# Debye temperature and Young's modulus of crystals of three elements from calculation

I ran vdW-DF-cx calculations in SIESTA for 9 crystals of three elements, and the table gives the Debye temperature and Young's modulus that came out of them.

<table>
<tr><th>crystal</th><th>structure</th><th>elastic Debye temperature (K)</th><th>Young's modulus (GPa)</th></tr>
<tr><td>SiSnC2</td><td>P-4m2</td><td>652.7</td><td>284.82</td></tr>
<tr><td>Sc2AlN3</td><td>I-4m2</td><td>562.2</td><td>142.33</td></tr>
<tr><td>Li4H3I</td><td>Pm-3m</td><td>396.0</td><td>44.19</td></tr>
<tr><td>CaMgGe</td><td>half-Heusler</td><td>346.7</td><td>69.54</td></tr>
<tr><td>Sn2SeS</td><td>R-3m</td><td>264.7</td><td>78.59</td></tr>
<tr><td>AgAuPd2</td><td>C2/m</td><td>260.5</td><td>140.49</td></tr>
<tr><td>RbCdSb</td><td>P4/nmm</td><td>163.7</td><td>34.03</td></tr>
<tr><td>CsSnBr3</td><td>cubic perovskite</td><td>152.0</td><td>26.00</td></tr>
<tr><td>CsSnI3</td><td>cubic perovskite</td><td>130.8</td><td>23.10</td></tr>
</table>

The highest Young's modulus in the table belongs to SiSnC2, at 284.82 GPa, and the lowest to CsSnI3, at 23.10 GPa. As a tendency, the Debye temperature and the Young's modulus rise together in this table. Li4H3I and AgAuPd2 go against this: with 396.0 K against 260.5 K, Li4H3I has the higher Debye temperature, while its Young's modulus (44.19 GPa) is lower than that of AgAuPd2 (140.49 GPa).